# Computed refractive index and minimum optical phonon frequency for crystals that contain selenium

The table lists refractive index and minimum optical phonon frequency for 6 crystals that contain selenium. We compute all values with LDA in Quantum ESPRESSO 7.5.

```
crystal    structure  long-wavelength refractive index  min. optical phonon at Γ (cm⁻¹)
Be3CdSe3S        R3m                             2.535                             86.6
Zn2SeS          P3m1                             2.594                             60.8
Be2TeSe        I-42d                             2.643                            111.5
SiGeSe2S2         C2                             2.691                             57.9
BeSe       NiAs type                             3.450                           −176.5
MoSe2       P6_3/mmc                             3.767                             29.2
```

We see a general tendency for a higher refractive index to go with a lower minimum optical phonon frequency. Compare Be2TeSe with Be3CdSe3S: the refractive index of Be2TeSe is higher (2.643 against 2.535), and still its minimum optical phonon frequency is higher, at 111.5 cm⁻¹ against 86.6 cm⁻¹. The minimum optical phonon frequency is highest for Be2TeSe (111.5 cm⁻¹) and lowest for BeSe (−176.5 cm⁻¹). Any negative frequency in this table marks an imaginary mode, and an imaginary mode tells us the structure is not stable in this form.